Crystals of space group Cmmm that contain germanium: density, band gap and mean nearest-neighbour distance

I calculated the density, band gap and mean nearest-neighbour distance of 7 crystals of space group Cmmm that contain germanium with rev-vdW-DF2, using CP2K, and collected the results in the following table. The mean atomic mass in the table was not a result of the calculations but followed directly from the formula of each crystal.

| crystal | density (g/cm³) | band gap (eV) | mean atomic mass (u) | mean nearest-neighbour distance (Å) |
|---|---|---|---|---|
| Hf3GeO8 | 8.699 | 2.35 | 61.3 | 2.00 |
| SiGeO4 | 5.185 | 2.80 | 27.5 | 1.82 |
| Li7Ge2 | 2.270 | 0.00 | 21.5 | 2.65 |
| Si3GeO8 | 4.688 | 3.49 | 23.7 | 1.79 |
| GeSn3O8 | 6.441 | 0.35 | 46.4 | 2.00 |
| Ti3GeO8 | 4.601 | 1.41 | 28.7 | 1.94 |
| ZrTi2Si2Ge | 5.324 | 0.00 | 52.6 | 2.62 |

Li7Ge2 came out with the largest mean nearest-neighbour distance, 2.65 Å, and Si3GeO8 with the smallest mean nearest-neighbour distance, 1.79 Å. I found that a larger band gap usually went together with a smaller mean nearest-neighbour distance. An exception to this was Hf3GeO8: its band gap (2.35 eV) was larger than that of Ti3GeO8 (1.41 eV), but its mean nearest-neighbour distance (2.00 Å) was larger than that of Ti3GeO8 (1.94 Å).